Table of mean nearest-neighbour distance, electron affinity and band gap for films that contain selenium

The table below covers 13 films that contain selenium. For each one it gives the mean nearest-neighbour distance, electron affinity and band gap as I computed them with PBEsol in VASP.

| crystal | crystal structure | film | mean nearest-neighbour distance (Å) | electron affinity (eV) | band gap (eV) |
|---|---|---|---|---|---|
| Pb5Te4Se(11-20) | R-3m | 9.0 Å | 2.99 | 3.94 | 0.82 |
| ZnCd2SeS2(100) | I-4m2 | 6.1 Å | 2.42 | 4.07 | 1.54 |
| ZnSe(110) | zinc blende | 4.0 Å | 2.36 | 3.36 | 2.43 |
| BiSbSe3(010) | Cc | 7.5 Å | 2.65 | 4.13 | 1.00 |
| Mg2SeS(110) | P4/mmm | 8.0 Å | 2.59 | 3.23 | 2.28 |
| Cd5Te4Se(11-20) | R3m | 4.5 Å | 2.69 | 3.50 | 1.95 |
| La2SeO2(11-20) | P-3m1 | 8.1 Å | 2.43 | 1.99 | 2.16 |
| Cd5SeS4(11-20) | R3m | 4.2 Å | 2.46 | 3.86 | 2.05 |
| Mg4TeSe3(010) | Cm | 8.6 Å | 2.55 | 3.50 | 2.60 |
| AlInAg2Se4(100) | I-4 | 15.0 Å | 2.45 | 5.34 | 0.43 |
| ZrSe2(100) | Pca2_1 | 10.0 Å | 2.58 | 3.31 | 0.80 |
| Bi2Se2O(100) | P4/nmm | 8.1 Å | 2.47 | 4.49 | 0.77 |
| Cd3TeSe2(110) | Cmc2_1 | 8.7 Å | 2.61 | 4.14 | 1.52 |

The electron affinity and the band gap run against each other fairly well: a larger electron affinity mostly means a smaller band gap, with some exceptions. It doesn't hold for every pair. For ZnCd2SeS2(100) I get an electron affinity of 4.07 eV and a band gap of 1.54 eV, for ZrSe2(100) an electron affinity of 3.31 eV and a band gap of 0.80 eV, so ZnCd2SeS2(100) has the larger electron affinity but its band gap is larger. A further case is Mg4TeSe3(010) against La2SeO2(11-20). Although Mg4TeSe3(010) has the larger electron affinity (3.50 eV vs. 1.99 eV), the band gap of Mg4TeSe3(010) is larger than that of La2SeO2(11-20), 2.60 eV vs. 2.16 eV. AlInAg2Se4(100) has the largest electron affinity in the table at 5.34 eV, and La2SeO2(11-20) has the smallest electron affinity at 1.99 eV. I find almost equal electron affinity values for ZnSe(110) and ZrSe2(100), 3.36 eV and 3.31 eV, but a clear gap in the band gap, 2.43 eV against 0.80 eV.